# Crystals of space group Pm that contain oxygen: band gap and formation energy

For 10 crystals of space group Pm that contain oxygen I ran rVV10 calculations in VASP 6.6.1. The table shows the resulting band gap and formation energy.

| crystal | band gap (eV) | formation energy (eV/atom) |
|---|---|---|
| Au2C2SN2O | 1.6 | 0.035 |
| Na2C2SN2O | 3.5 | -0.731 |
| NbSO | 0.0 | -1.787 |
| Cu2C2SN2O | 1.9 | -0.115 |
| Pb4S3O | 0.2 | -0.737 |
| Cr3WO12 | 1.1 | -1.802 |
| MoTeO6 | 0.0 | -1.356 |
| ReMo3O12 | 0.0 | -1.989 |
| Mo3TeO12 | 0.0 | -1.729 |
| Ag2C2SN2O | 1.9 | -0.055 |

The formation energy and the band gap follow each other fairly well: a higher formation energy mostly means a larger band gap, with some exceptions. One case that doesn't fit is Au2C2SN2O compared with Na2C2SN2O. The formation energy of Au2C2SN2O is 0.035 eV/atom and that of Na2C2SN2O is -0.731 eV/atom, but the band gap of Au2C2SN2O (1.6 eV) is smaller than the 3.5 eV of Na2C2SN2O. A further case is MoTeO6 against Cr3WO12. Although MoTeO6 has the higher formation energy (-1.356 eV/atom vs. -1.802 eV/atom), the band gap of MoTeO6 is smaller than that of Cr3WO12, 0.0 eV vs. 1.1 eV.